### Band gaps of crystals that contain germanium

Below, the band gaps of 8 crystals that contain germanium are shown. These values were obtained from PBEsol calculations in VASP 6.6.1. For the structures, an earlier relaxation with PBE was used. The column of mean atomic mass comes from the formula, not from the calculations.

| crystal | mean atomic mass (u) | band gap (eV) |
|---|---|---|
| Si3Ge2 (Cm) | 45.90 | 0.408 |
| MgGeN2 (Pna2_1) | 31.24 | 2.509 |
| SiGeO4 (Cmmm) | 27.45 | 2.575 |
| SiGe2Pb (P3m1) | 95.14 | 0.000 |
| TiSiGe (Fdd2) | 49.53 | 0.000 |
| Si6GeC7 (R3m) | 23.23 | 1.593 |
| TiMoSi2Ge2 (C2) | 57.54 | 0.000 |
| Ge7C (P3m1) | 65.05 | 0.000 |

The mean atomic mass and the band gap tend to move in opposite directions. A higher mean atomic mass is mostly found with a smaller band gap. MgGeN2 is an exception. Its mean atomic mass is higher than that of Si6GeC7 (31.24 u against 23.23 u). Yet its band gap, 2.509 eV, is larger than that of Si6GeC7, 1.593 eV.

As a rule, band gaps from PBEsol are smaller than measured ones.